# A table of Fermi velocity and mean nearest-neighbour distance for crystals of two elements

The table lists the Fermi velocity and mean nearest-neighbour distance of 19 crystals of two elements, calculated with OFR2 in VASP. The column of mean atomic mass is fixed by the composition and does not depend on the calculations.

| crystal | mean atomic mass (u) | mean Fermi velocity (×10⁵ m/s) | mean nearest-neighbour distance (Å) |
|---|---|---|---|
| Ni3Sn (Cu3Au type) | 73.7 | 1.48 | 2.60 |
| TiTe (NiAs type) | 87.7 | 2.09 | 2.77 |
| V2Ga (I4/mmm) | 57.2 | 2.70 | 2.56 |
| V2Al (I4/mmm) | 43.0 | 2.85 | 2.56 |
| HgO (I4/mmm) | 108.3 | 3.13 | 2.43 |
| V2Sn (I4/mmm) | 73.5 | 3.23 | 2.63 |
| TaAl3 (I4/mmm) | 65.5 | 3.23 | 2.71 |
| PdPt (P4/mmm) | 150.8 | 3.32 | 2.76 |
| Pt3Ru (Cu3Au type) | 171.6 | 3.38 | 2.75 |
| V2In (I4/mmm) | 72.2 | 3.58 | 2.62 |
| BiTe (P6_3/mmc) | 168.3 | 4.64 | 3.10 |
| HgS (rock salt) | 116.3 | 5.30 | 2.74 |
| NbS (NiAs type) | 62.5 | 5.34 | 2.51 |
| LaO2 (I4/mmm) | 57.0 | 5.35 | 2.13 |
| NbGe2 (I4/mmm) | 79.4 | 6.97 | 2.76 |
| Cu3Sn (I4/mmm) | 77.3 | 9.88 | 2.69 |
| CdPt (P4/mmm) | 153.7 | 10.18 | 2.84 |
| InSb (C2/m) | 118.3 | 11.32 | 3.21 |
| AuSn (NiAs type) | 157.8 | 11.37 | 2.82 |

Ordered by mean nearest-neighbour distance, the crystals fall roughly into the same order of mean atomic mass. TaAl3 is an exception: its mean nearest-neighbour distance is larger than that of HgO (2.71 Å against 2.43 Å), yet its mean atomic mass is lower (65.5 u against 108.3 u). The same irregularity appears for InSb relative to Pt3Ru: a larger mean nearest-neighbour distance of 3.21 Å, compared with 2.75 Å, goes with a lower mean atomic mass of 118.3 u, compared with 171.6 u.